Here are 8 crystals of space group I-42m, with their formation energy and effective electron mass as calculated with LDA using GPAW 26.7.0. Mean atomic mass comes straight from the formula rather than from the calculations.

| crystal | formation energy (eV/atom) | mean atomic mass (u) | electron mass (mₑ) |
|---|---|---|---|
| Al4GeSb2Se | −0.225 | 62.88 | 0.124 |
| Zn2GaAgS4 | −0.740 | 54.57 | 0.151 |
| Na2SrGeS4 | −1.255 | 41.81 | 0.492 |
| ScAl2BiO6 | −2.933 | 40.39 | 0.304 |
| BaCaTi2O6 | −3.460 | 36.91 | 1.076 |
| Al4AsP3 | −0.573 | 34.47 | 0.300 |
| Zn2SiO4 | −2.281 | 31.83 | 0.358 |
| YScAl2O6 | −3.588 | 28.38 | 1.026 |

Where the effective electron mass is larger, the formation energy is mostly lower. The tendency has exceptions, among them Na2SrGeS4 and ScAl2BiO6. Although the effective electron mass of Na2SrGeS4 is larger, at 0.492 mₑ against 0.304 mₑ, its formation energy is higher: −1.255 eV/atom against −2.933 eV/atom. Looking at effective electron mass alone, BaCaTi2O6 leads with 1.076 mₑ, and Al4GeSb2Se trails with 0.124 mₑ.

Some of these crystals exist only on paper, and calculations of this kind cannot show which of them can be made.